We now look at 14 point defects in crystals that contain gallium. Their maximum atomic spin moment and distance to the site's neighbours, as given below, come from r2SCAN calculations carried out in the unnamed plane-wave code.

```
crystal	crystal structure	defect	max. spin moment of an atom (μB)	mean distance to neighbours (Å)
Ti2GaPt2Sb	I-42d	V-doped, cell of 24 atoms	1.6	2.873
GaInS2	–	Pb-doped, sheet, cell of 36 atoms	0.1	2.816
Ga2Te3	I4_1md	Ti-doped, cell of 30 atoms	0.9	2.756
ZnGa2S4	P-42m	Au-doped, cell of 28 atoms	0.2	2.450
GaFeCo2	Heusler	Ge-doped, cell of 32 atoms	3.0	2.439
GaP	wurtzite	Ti-doped, cell of 36 atoms	0.7	2.416
ZnAlGaO4	Imma	Sb-doped, cell of 28 atoms	0.1	2.194
YGaO3	P6_3cm	Cd-doped, cell of 30 atoms	0.2	2.183
GaN	wurtzite	Au-doped, cell of 36 atoms	0.5	2.174
InGaZnO4	R3m	Mn-doped, cell of 49 atoms	3.6	2.073
ScAl2GaN4	Pm	Mg-doped, +3% biaxial strain in the (010) plane, cell of 32 atoms	0.3	2.072
LuAlGa2O6	R3	Mg-doped, cell of 40 atoms	0.1	2.060
ZnGa2O4	spinel	Ni-doped, cell of 28 atoms	1.6	1.963
GaInCu2O4	P-6m2	N-doped, cell of 48 atoms	0.2	1.788
```

If we compare the distance to the site's neighbours with the maximum atomic spin moment, no consistent pattern appears for these crystals. Au-doped ZnGa2S4 and Ge-doped GaFeCo2 have nearly the same distance to the site's neighbours (2.450 Å and 2.439 Å), yet their values of maximum atomic spin moment differ clearly: 0.2 μB against 3.0 μB.